Computed band gap and mean nearest-neighbour distance for crystals of space group P4_12_12

Below are 9 crystals of space group P4_12_12, each with its band gap and mean nearest-neighbour distance as calculated with PBE in VASP.

```
crystal	band gap (eV)	mean nearest-neighbour distance (Å)
BaPt2Se3	0.741	2.6104
BaPt2Te3	0.754	2.7437
SeO2	2.375	1.6890
TeO2	2.796	1.9123
LiGaO2	3.193	1.8832
SnF2	3.287	2.1361
LiAlO2	4.603	1.8192
SiO2	5.504	1.6249
CO2	6.529	1.3797
```

The band gap ranges from 0.741 eV for BaPt2Se3 to 6.529 eV for CO2. Where the band gap is larger, the mean nearest-neighbour distance is mostly smaller. SnF2 departs from this tendency: its band gap is larger than that of SeO2 (3.287 eV against 2.375 eV), yet its mean nearest-neighbour distance is larger (2.1361 Å against 1.6890 Å).

Band gaps calculated with PBE are usually smaller than measured ones.